**Computed maximum atomic spin moment and maximum gap near the Fermi level of point defects in crystals that contain aluminium**

For 7 point defects in crystals that contain aluminium we compute the maximum atomic spin moment and maximum gap near the Fermi level with r2SCAN in the unnamed plane-wave code. The table gives the values. We first relax all structures with PBE and then run the calculations on them.

| crystal | crystal structure | defect | max. spin moment of an atom (μB) | max. gap near the Fermi level (eV) |
|---|---|---|---|---|
| Al2O3 | R-3c | H-doped, cell of 40 atoms | 0.05 | 5.504 |
| Al2S3 | Cc | Cl-doped, cell of 30 atoms | 0.24 | 1.674 |
| AlGaIn2N4 | Pm | C-doped, cell of 32 atoms | 0.28 | 0.903 |
| ScAlMgO4 | R3m | Cd-doped, cell of 28 atoms | 0.27 | 3.770 |
| Cr4AlCuS8 | F-43m | Co-doped, cell of 28 atoms | 2.76 | 0.780 |
| AlGa5N6 | Cm | Ga vacancy (site 4 of 5), cell of 23 atoms | 0.55 | 0.728 |
| TaAlN2O | Cc | Ti-doped, cell of 30 atoms | 0.55 | 2.739 |

The table shows a tendency for the maximum atomic spin moment to decrease as the maximum gap near the Fermi level increases. Ti-doped TaAlN2O departs from this tendency. Its maximum gap near the Fermi level is larger than that of C-doped AlGaIn2N4 (2.739 eV against 0.903 eV), but its maximum atomic spin moment is larger (0.55 μB against 0.28 μB). The 3 crystals that contain oxygen have a mean maximum gap near the Fermi level of 4.004 eV, and the others have one of 1.021 eV.